We look at 9 crystals of space group C2 in this table. The columns hold the effective hole mass and band gap. Every value was calculated with CP2K using PBE. All structures had already been relaxed with PBEsol. The calculations here used those structures.

```
crystal,hole mass (mₑ),band gap (eV)
LaYTa2O8,2.1,3.974
LaYGe2O7,2.0,3.973
Si4GeSnO12,3.4,3.811
Y2TaNbO8,1.9,3.633
Mg2ZnCdW4O16,2.3,3.138
ZrWBi2O8,0.7,2.074
Al5Ga2As7,0.2,1.532
ZnCd2S3,0.3,1.371
ZnCdBi4Se8,0.4,0.314
```

For Si4GeSnO12 the effective hole mass is 3.4 mₑ. No crystal in the table goes above that. For Al5Ga2As7 it is 0.2 mₑ, and none goes below. There is a trend here. As the effective hole mass goes up, the band gap tends to go up too. Expect some exceptions. The trend does not hold for every pair. Compare Si4GeSnO12 with LaYTa2O8. The effective hole mass of Si4GeSnO12 is 3.4 mₑ, that of LaYTa2O8 is 2.1 mₑ. But the band gap of Si4GeSnO12 is smaller, at 3.811 eV against 3.974 eV. Now group the crystals. Take the 6 that contain oxygen. Their effective hole mass averages 2.1 mₑ. For the rest, the average is 0.3 mₑ.